Maximum shift of a host atom and outward shift of the neighbours of point defects in crystals that contain zinc

This table gives maximum shift of a host atom and outward shift of the neighbours for 18 point defects in crystals that contain zinc. The values are not measured. They were calculated with Stillinger-Weber, using LAMMPS 22 Jul 2025.

\begin{tabular}{lrrrr}
\hline
crystal & crystal structure & defect & max. shift of a host atom (Å) & mean outward shift of neighbours (Å) \\
\hline
ZnHgSeS & P3m1 & S vacancy, cell of 35 atoms & 1.53 & -0.33 \\
Zn5TeSeS3 & R3m & S vacancy (site 3 of 3), cell of 29 atoms & 1.37 & -0.41 \\
ZnSe & wurtzite & Zn vacancy, +2\% biaxial strain in the (0001) plane, cell of 35 atoms & 0.64 & -0.23 \\
Zn4Te3Se & R3m & Zn vacancy (site 1 of 4), cell of 31 atoms & 0.43 & -0.38 \\
ZnCdSe2 & Pmc2\_1 & Cd vacancy, cell of 31 atoms & 0.41 & -0.15 \\
Zn2TeS & P-4m2 & Zn vacancy, cell of 31 atoms & 0.33 & -0.07 \\
Zn2TeSe & Pm & Zn vacancy (site 1 of 6), cell of 23 atoms & 0.31 & -0.08 \\
Zn2Cd3Te3S2 & R3m & S-on-Te antisite (next to 4 Cd), cell of 30 atoms & 0.26 & -0.19 \\
ZnCd2S3 & Cmc2\_1 & Cd-on-Zn antisite, cell of 24 atoms & 0.14 & 0.11 \\
Zn3Hg2Se5 & Imm2 & Zn-on-Hg antisite, cell of 30 atoms & 0.13 & -0.13 \\
Zn3CdS4 & P-43m & Zn-on-Cd antisite, cell of 32 atoms & 0.13 & -0.13 \\
Zn4HgTe5 & R3m & Hg-on-Zn antisite (site 1 of 4), cell of 30 atoms & 0.12 & 0.11 \\
CdZnS2 & Pm & Zn-on-S antisite (site 5 of 6), cell of 24 atoms & 0.12 & 0.10 \\
Zn3SeS2 & P3m1 & Se vacancy (site 2 of 2), cell of 35 atoms & 0.09 & -0.08 \\
Zn3Se2S & P3m1 & S-on-Se antisite (site 1 of 2), cell of 24 atoms & 0.09 & -0.07 \\
Zn6TeSe3S2 & P3m1 & Se-on-S antisite (site 2 of 2), cell of 36 atoms & 0.08 & 0.07 \\
Zn2SeS & P3m1 & S-on-Se antisite (site 1 of 2), cell of 32 atoms & 0.07 & -0.07 \\
Zn4SeS3 & P3m1 & S vacancy (site 3 of 3), cell of 31 atoms & 0.03 & -0.02 \\
\hline
\end{tabular}

When the crystals are compared by outward shift of the neighbours, those with a larger outward shift of the neighbours mostly have a smaller maximum shift of a host atom. The tendency does not hold for the Cd-on-Zn antisite in ZnCd2S3 and the Se vacancy in Zn3SeS2. For the Cd-on-Zn antisite in ZnCd2S3, the outward shift of the neighbours is 0.11 Å and the maximum shift of a host atom is 0.14 Å. For the Se vacancy in Zn3SeS2, they are -0.08 Å and 0.09 Å. So the Cd-on-Zn antisite in ZnCd2S3 has the larger outward shift of the neighbours but the larger maximum shift of a host atom.